In this exercise we work with 16 films that contain indium, whose electron affinity and band gap were computed at the PBE0@PBE level in GPAW 26.7.0. Structural relaxation was not part of these runs: it had been done before with PBEsol.

\begin{tabular}{lrrrr}
\hline
crystal & crystal structure & film & electron affinity (eV) & band gap (eV) \\
\hline
Ga5In2N7(110) & – & 11 Å, In at the surface & 3.927 & 1.916 \\
GaIn2As2P(010) & Cm & 4.2 Å & 3.003 & 2.966 \\
AlInAs2(11-20) & R3m & 6.2 Å & 4.275 & 1.575 \\
AlInS3(11-20) & R3c & 9.4 Å & 4.121 & 3.112 \\
In2AsP(110) & – & 9 Å, P at the surface & 3.691 & 2.131 \\
AlGaIn3As5(010) & Cm & 6.3 Å & 4.206 & 1.505 \\
In2O3(0001) & R-3c & 7.3 Å & 4.566 & 3.728 \\
InAs(110) & – & 9 Å, As at the surface & 3.528 & 2.068 \\
Al5InN6(010) & C2/m & 13.3 Å & 3.455 & 2.142 \\
LiInO2(11-20) & R-3m & 7.9 Å & 3.257 & 3.717 \\
InAlN2(11-20) & P3m1 & 9.9 Å & 3.696 & 2.752 \\
GaInO3(0001) & R-3 & 9.4 Å & 3.850 & 4.207 \\
AlIn4SbP4(100) & I-4 & 18.7 Å & 3.019 & 2.233 \\
YIn2N3(010) & Immm & 4.8 Å & 2.940 & 2.026 \\
AlIn4As3P2(100) & C2 & 18.7 Å & 2.894 & 2.106 \\
Ga3InP4(010) & Cm & 3.9 Å & 3.091 & 3.218 \\
\hline
\end{tabular}

The band gap ranges from 1.505 eV for AlGaIn3As5(010) up to 4.207 eV for GaInO3(0001). Within this table, electron affinity and band gap show no clear relation.